In this exercise we look at 13 crystals that contain silicon. Their densities were calculated with LDA, using the unnamed plane-wave code, and are listed in the table. The mean atomic mass is not a result of the calculations. It follows directly from the formula.

| crystal | structure | mean atomic mass (u) | density (g/cm³) |
|---|---|---|---|
| SiO2 | P6_422 | 20.0 | 2.5 |
| SiC | zinc blende | 20.0 | 3.3 |
| Si6SnC | P-42m | 37.4 | 3.4 |
| Mg8SiGe2Sn | I4/mmm | 40.5 | 3.1 |
| Si7Ge3 | Cm | 41.4 | 3.4 |
| HfSi2GeSn2N8 | Pm | 46.9 | 5.8 |
| Ni2RuSi3 | P-4m2 | 50.5 | 6.5 |
| Ni2PtSi3 | P-4m2 | 66.1 | 8.3 |
| CoPdSiGe | Pm | 66.5 | 8.4 |
| La2Fe3AuSi4 | P-4m2 | 75.5 | 7.8 |
| ZrTaSiN | R3m | 78.6 | 9.2 |
| PdIrSiGe | Pm | 99.8 | 11.3 |
| Si2Ge2SnPb3 | Fmm2 | 117.7 | 6.8 |

A higher density mostly goes with a higher mean atomic mass in this table. Against this tendency, CoPdSiGe has a higher density than Si2Ge2SnPb3 (8.4 g/cm³ against 6.8 g/cm³) and still a lower mean atomic mass (66.5 u against 117.7 u). Why is Si2Ge2SnPb3 the less dense crystal when its atoms are heavier than those of CoPdSiGe? The volume per atom decides it. It is 28.680 Å³ for Si2Ge2SnPb3 and 13.192 Å³ for CoPdSiGe, and since density is mean atomic mass over volume per atom, the larger volume wins. Of all the crystals listed, PdIrSiGe has the highest density (11.3 g/cm³) and SiO2 the lowest (2.5 g/cm³).